Calculations with MACE-MPA-0 in MACE were carried out for 9 crystals that contain molybdenum. The resulting formation energy and volume per atom are summarized in the table.

| crystal | formation energy (eV/atom) | volume per atom (Å³) |
|---|---|---|
| W5Mo2 (Fmmm) | -0.0025 | 15.9 |
| TaW5Mo2 (Pm) | -0.0527 | 16.2 |
| HfMoN2 (P4/mmm) | -1.0258 | 11.1 |
| MoPb2 (P6_422) | 0.7492 | 22.6 |
| Cr2MoN3 (Immm) | -0.3087 | 9.1 |
| CrMoN2 (P-3m1) | -0.4258 | 9.2 |
| Hf2Mo2CN (Cmmm) | -0.7036 | 14.2 |
| Ir3Mo7 (P3m1) | 0.0468 | 15.2 |
| W4Mo3 (C2/m) | 0.0030 | 15.9 |

The volume per atom is largest for MoPb2 (22.6 Å³) and smallest for Cr2MoN3 (9.1 Å³). Crystals with a larger volume per atom tend to have a higher formation energy as well. An exception to this tendency is provided by TaW5Mo2 and Ir3Mo7: TaW5Mo2 has the larger volume per atom of the two (16.2 Å³ against 15.2 Å³), yet its formation energy (-0.0527 eV/atom) is lower than that of Ir3Mo7 (0.0468 eV/atom). A further exception is given by HfMoN2 and Cr2MoN3: HfMoN2 has the larger volume per atom (11.1 Å³ against 9.1 Å³), yet its formation energy of -1.0258 eV/atom is lower than that of Cr2MoN3 (-0.3087 eV/atom).